**Films that contain arsenic: electron affinity, ionisation energy and band gap**

Below are the electron affinity, ionisation energy and band gap of 9 films that contain arsenic, as calculated using BLYP in SIESTA 5.4.2. The geometries used here are those obtained from an earlier relaxation with PBE.

<table>
<tr><th>crystal</th><th>crystal structure</th><th>film</th><th>electron affinity (eV)</th><th>ionisation energy (eV)</th><th>band gap (eV)</th></tr>
<tr><td>Al2Ga3AsP4(11-20)</td><td>R3m</td><td>7.9 Å</td><td>3.621</td><td>5.03</td><td>1.411</td></tr>
<tr><td>Ga2InAsP2(100)</td><td>Imm2</td><td>6.1 Å</td><td>4.165</td><td>4.77</td><td>0.603</td></tr>
<tr><td>B4AsPN2(11-20)</td><td>R3m</td><td>5.9 Å</td><td>3.732</td><td>4.70</td><td>0.963</td></tr>
<tr><td>LaAsO3(001)</td><td>P2_1/m</td><td>12.1 Å</td><td>1.942</td><td>4.65</td><td>2.707</td></tr>
<tr><td>In2AsP(110)</td><td>–</td><td>8 Å, As at the surface</td><td>3.531</td><td>4.62</td><td>1.088</td></tr>
<tr><td>Ga5Sb2As2P(100)</td><td>Imm2</td><td>6.3 Å</td><td>4.082</td><td>4.53</td><td>0.453</td></tr>
<tr><td>As2Te3(100)</td><td>C2/m</td><td>13.9 Å</td><td>3.840</td><td>4.42</td><td>0.584</td></tr>
<tr><td>Ga2InSb2As(11-20)</td><td>P3m1</td><td>6.6 Å</td><td>3.938</td><td>4.40</td><td>0.459</td></tr>
<tr><td>Ga3SbAs2(100)</td><td>I-4m2</td><td>8.4 Å</td><td>3.696</td><td>4.34</td><td>0.649</td></tr>
</table>

The band gap ranges from 0.453 eV for Ga5Sb2As2P(100) to 2.707 eV for LaAsO3(001). Broadly, electron affinity and band gap move in opposite directions: where the electron affinity is larger, the band gap is usually smaller. This does not hold for every pair. Ga2InAsP2(100) has the larger electron affinity (4.165 eV against 3.938 eV for Ga2InSb2As(11-20)), yet its band gap is larger: 0.603 eV against 0.459 eV. For the 3 entries that contain antimony, the mean band gap is 0.520 eV. The remaining entries have a mean of 1.226 eV.